This table gathers calculated values of elastic constant C44, density of states near the Fermi level, maximum zone-centre phonon frequency without LO shift and volume per atom for 9 crystals with the Heusler structure. The calculations used r2SCAN and were run in GPAW.

```
crystal  C44 (GPa)  DOS within 0.2 eV of the Fermi level (states/eV per atom)  max. phonon at Γ, no LO shift (cm⁻¹)  volume per atom (Å³)
LiCrRu2         86                                                       0.77                                 517.1                12.198
LiPd2Ge         70                                                       0.42                                 393.6                13.743
LiPd2Sn         59                                                       0.38                                 338.6                15.681
LiGa2Ir         92                                                       0.36                                 381.5                13.721
LiIn2Rh         70                                                       0.35                                 333.0                16.954
Li2CdPb         36                                                       0.32                                 284.2                19.692
MnCo2Si        168                                                       0.28                                 328.0                10.979
LiInAg2         43                                                       0.27                                 294.3                17.747
LiAg2Sn         45                                                       0.23                                 273.3                18.192
```

The volume per atom and the elastic constant C44 broadly move in opposite directions: where the volume per atom is larger, the elastic constant C44 is mostly lower. For LiGa2Ir and LiCrRu2 the pattern is reversed: LiGa2Ir leads in volume per atom (13.721 Å³ against 12.198 Å³), yet its elastic constant C44 is higher (92 GPa against 86 GPa). The elastic constant C44 ranges from 36 GPa for Li2CdPb to 168 GPa for MnCo2Si.